### Crystals of space group Amm2, with calculated density and maximum zone-centre phonon frequency without LO shift

This table holds calculated density and maximum zone-centre phonon frequency without LO shift for 10 crystals of space group Amm2. The method was PET-MAD-S 1.6, and the program UPET. The column for mean atomic mass is obtained from the formula of each crystal and not from the calculations.

```
crystal        mean atomic mass (u)  density (g/cm³)  max. phonon at Γ, no LO shift (cm⁻¹)
Zr5Hf5Pt6                    157.44             13.4                                 256.9
Ti3Cu5IrW                     83.74             10.2                                 279.2
SnPbO3                        74.78              9.0                                 649.2
Ba3Mg2Hf3Sb10                122.98              7.3                                 257.1
Sc2Ga3InN6                    41.50              6.5                                 693.2
CaCdSn2                       97.48              5.8                                 196.1
ZrTi2TaSi8                    49.38              5.5                                 460.5
CsGeIBr2                      98.45              4.2                                 175.8
AlB3P2N2                      18.67              3.1                                 896.9
CsNa2S3                       45.84              2.6                                 487.0
```

The highest maximum zone-centre phonon frequency without LO shift in the table is that of AlB3P2N2, at 896.9 cm⁻¹, and the lowest is that of CsGeIBr2, at 175.8 cm⁻¹. The data indicate that a lower mean atomic mass is usually found alongside a higher maximum zone-centre phonon frequency without LO shift.

Against the tendency, Zr5Hf5Pt6 shows a higher maximum zone-centre phonon frequency without LO shift than CsGeIBr2 (256.9 cm⁻¹ against 175.8 cm⁻¹) together with a higher mean atomic mass (157.44 u against 98.45 u). Likewise, Ba3Mg2Hf3Sb10 has the higher maximum zone-centre phonon frequency without LO shift when compared with CaCdSn2, with 257.1 cm⁻¹ against 196.1 cm⁻¹. Its mean atomic mass is nevertheless higher: 122.98 u for Ba3Mg2Hf3Sb10 and 97.48 u for CaCdSn2.